## Density of states near the Fermi level and Fermi velocity across a set of crystals with the bcc structure

The table summarizes LAK results from VASP for the density of states near the Fermi level and Fermi velocity of 6 crystals with the bcc structure. We used crystal structures relaxed earlier with PBEsol.

| crystal | DOS within 0.2 eV of the Fermi level (states/eV per atom) | mean Fermi velocity (×10⁵ m/s) |
|---|---|---|
| Ru | 1.701 | 4.1 |
| Ni | 0.984 | 4.4 |
| Fe | 0.602 | 5.2 |
| Co | 0.809 | 5.6 |
| W | 0.351 | 8.8 |
| Bi | 0.610 | 14.2 |

Looking down the table, the crystals with a higher Fermi velocity mostly show a lower density of states near the Fermi level. Co does not fit this tendency: its Fermi velocity is higher than that of Fe (5.6 ×10⁵ m/s against 5.2 ×10⁵ m/s), yet its density of states near the Fermi level is higher (0.809 states/eV per atom against 0.602 states/eV per atom). At one end of the range sits Bi, with a Fermi velocity of 14.2 ×10⁵ m/s. At the other end is Ru, with 4.1 ×10⁵ m/s.